## Computed density, band gap and mean nearest-neighbour distance for a set of crystals of space group R3m

Listed below are the density, band gap and mean nearest-neighbour distance of 9 crystals of space group R3m, as obtained from calculations at the r2SCAN level with the unnamed code.

| crystal | density (g/cm³) | band gap (eV) | mean nearest-neighbour distance (Å) |
|---|---|---|---|
| HfC | 10.0 | 0.946 | 2.1619 |
| YbTlSeS | 7.6 | 0.000 | 2.8827 |
| MgPbTeSe | 6.6 | 0.871 | 2.9392 |
| ZnGeN2 | 6.0 | 0.000 | 1.8691 |
| ZrVSiC | 5.4 | 0.000 | 2.2594 |
| Ga2B3As5 | 5.3 | 0.492 | 2.1456 |
| Ga3AlAs4 | 4.9 | 1.170 | 2.4535 |
| AgGePS | 4.7 | 0.145 | 2.2679 |
| GaIn4P5 | 4.6 | 0.874 | 2.4948 |

Crystals that contain gallium, 3 in number, show a mean band gap of 0.845 eV, while the others show 0.327 eV. No consistent tendency in the band gap can be read from the mean nearest-neighbour distance for this set of crystals.